## Densities of states near the Fermi level across crystals of three elements

We calculate the densities of states near the Fermi level of 14 crystals of three elements with MS2 in VASP 6.6.1 and collect the values in the table below. Before these calculations, PBE relaxes the crystal structures. We obtain the mean atomic mass from the formula, not from the calculations.

```
crystal,structure,mean atomic mass (u),DOS within 0.2 eV of the Fermi level (states/eV per atom)
Ba3Mg2Bi3,P-4m2,135.94,0.39
YPt2Si2,I4/mmm,107.05,0.58
Nb2AgRu3,R-3m,99.48,1.61
Hf3Mo2N5,Immm,79.74,0.43
Zr2Hf3N5,Immm,78.80,0.30
VMoSe5,I4mm,77.39,0.66
Zr2TaN3,P-3m1,67.57,0.37
NbV2Ga,Ama2,66.13,1.42
Zr2RuN3,P-3m1,54.26,0.32
CaSnS3,P4mm,50.99,0.13
ZrTi3Si4,Pmm2,43.40,0.43
Al4CoNi3,R3,42.87,0.63
TiNbN2,I4_1/amd,42.20,0.46
TiVSi4,F222,35.19,0.32
```

Of all entries, Nb2AgRu3 reaches the highest density of states near the Fermi level (1.61 states/eV per atom), while CaSnS3 stays at the lowest (0.13 states/eV per atom). The table reveals no clear link between the density of states near the Fermi level and the mean atomic mass.